### Point defects in crystals that contain lanthanum: maximum atomic spin moment and maximum gap near the Fermi level

Calculations with HSE06 in VASP 6.6.1 gave maximum atomic spin moment and maximum gap near the Fermi level for 13 point defects in crystals that contain lanthanum. The results are listed below. Before these calculations, the structures had been relaxed with r2SCAN.

| crystal | crystal structure | defect | max. spin moment of an atom (μB) | max. gap near the Fermi level (eV) |
|---|---|---|---|---|
| LiLa2FeO6 | R-3 | Sr-doped, cell of 40 atoms | 2.74 | 2.245 |
| Ba2LaRuO6 | R-3 | N-doped, cell of 30 atoms | 2.20 | 1.668 |
| La2MgCoO6 | R-3 | Ir-doped, cell of 40 atoms | 1.47 | 2.462 |
| LaYO3 | P3m1 | Y vacancy, cell of 29 atoms | 0.67 | 3.957 |
| LaY2Sc3O9 | Cm | Ca-doped, cell of 30 atoms | 0.61 | 3.567 |
| LaTaO4 | Cmc2_1 | Ba-doped, cell of 24 atoms | 0.55 | 3.407 |
| LaInCu2O4 | C2/m | Hg-doped, cell of 32 atoms | 0.43 | 1.627 |
| LaGaS2O | Pbcm | As-doped, cell of 40 atoms | 0.30 | 1.590 |
| LaAlO3 | R-3c | Hg-doped, cell of 70 atoms | 0.25 | 3.959 |
| LaNbO4 | C2/c | Ca-doped, cell of 24 atoms | 0.24 | 4.730 |
| LaAsO4 | I4_1/a | Ge-doped, cell of 24 atoms | 0.21 | 5.363 |
| LaBr3 | P6_3/m | Br vacancy, cell of 23 atoms | 0.18 | 3.570 |
| La3SO3 | R-3 | Sb-doped, cell of 28 atoms | 0.03 | 0.556 |

No clear link between the maximum gap near the Fermi level and the maximum atomic spin moment appears here.